Point defects in crystals that contain oxygen: change in volume per atom, maximum atomic spin moment and distance to the site's neighbours

Using PBEsol in the unnamed plane-wave code, we calculated the change in volume per atom, maximum atomic spin moment and distance to the site's neighbours of 7 point defects in crystals that contain oxygen, and the results are listed below.

| crystal | crystal structure | defect | change in volume (%) | max. spin moment of an atom (μB) | mean distance to neighbours (Å) |
|---|---|---|---|---|---|
| FeRuBi2O6 | R3 | Co-doped, cell of 40 atoms | -1.85 | 3.31 | 1.9795 |
| GeO2 | rutile | 25% Fe | -1.74 | 1.49 | 1.8689 |
| HfO2 | P4_2/nmc | 12.5% V | -1.95 | 0.80 | 1.8495 |
| Y2Ti2O7 | Fd-3m | P-doped, cell of 44 atoms | 4.71 | 0.33 | 2.3933 |
| In2O3 | R-3c | 6.25% Li | -0.59 | 0.18 | 2.2378 |
| ScAlO3 | R3c | 12.5% Pb | 6.04 | 0.13 | 2.2661 |
| Sc2AlInO6 | R3 | Cd-doped, cell of 40 atoms | 3.13 | 0.12 | 2.2173 |

In most cases, the crystals with a larger distance to the site's neighbours also show a larger change in volume per atom. Exceptions exist. For Co-doped FeRuBi2O6, the distance to the site's neighbours is 1.9795 Å and the change in volume per atom -1.85 %, for GeO2 with 25% Fe they are 1.8689 Å and -1.74 %, so the distance to the site's neighbours of Co-doped FeRuBi2O6 is larger while its change in volume per atom is smaller. For distance to the site's neighbours, the extremes are P-doped Y2Ti2O7 (2.3933 Å), with the largest value, and HfO2 with 12.5% V (1.8495 Å), with the smallest value.